Table of density, Poisson's ratio and Young's modulus for crystals that contain sulfur

Listed are 13 crystals that contain sulfur and their density, Poisson's ratio and Young's modulus. The calculations used GFN1-xTB and were carried out in tblite. The mean atomic mass is taken from the formula of each crystal. It is not a result of the calculations.

```
crystal     structure  mean atomic mass (u)  density (g/cm³)  Poisson's ratio  Young's modulus (GPa)
NbMoS4            R3m                  52.8              5.2            0.335                   52.6
ZrWSe3S          P3m1                  90.7              7.2            0.318                   55.5
ZrNbMo4S12         Cm                  52.9              4.9            0.313                   57.2
NbMo2S6            Cm                  53.0              5.2            0.303                   59.4
TaMo3S8         P-6m2                  60.4              5.7            0.312                   62.2
NbWMoS6            P1                  62.8              6.2            0.288                   66.0
TaW3S8          P-6m2                  82.4              8.1            0.292                   77.5
WMoSeS3          P3m1                  75.8              7.1            0.273                   77.8
WMoSe3S          P3m1                  91.5              8.1            0.249                   79.3
ZrS2           Pca2_1                  51.8              4.2            0.293                   87.9
W3MoSe2S6        Imm2                  83.1              7.9            0.248                   88.3
W2SeS3           P3m1                  90.5              8.6            0.242                   95.5
WS2               R3m                  82.7              8.1            0.243                   95.9
```

Among these crystals, WS2 has the highest Young's modulus (95.9 GPa) and NbMoS4 the lowest Young's modulus (52.6 GPa). Where the Poisson's ratio is higher, the Young's modulus is mostly lower. ZrS2 and NbWMoS6 go against this. Although ZrS2 has the higher Poisson's ratio of the two (0.293 and 0.288), its Young's modulus of 87.9 GPa is higher than the 66.0 GPa of NbWMoS6. Splitting the table helps here. The 4 crystals that contain niobium have a mean Young's modulus of 58.8 GPa, the others one of 80.0 GPa.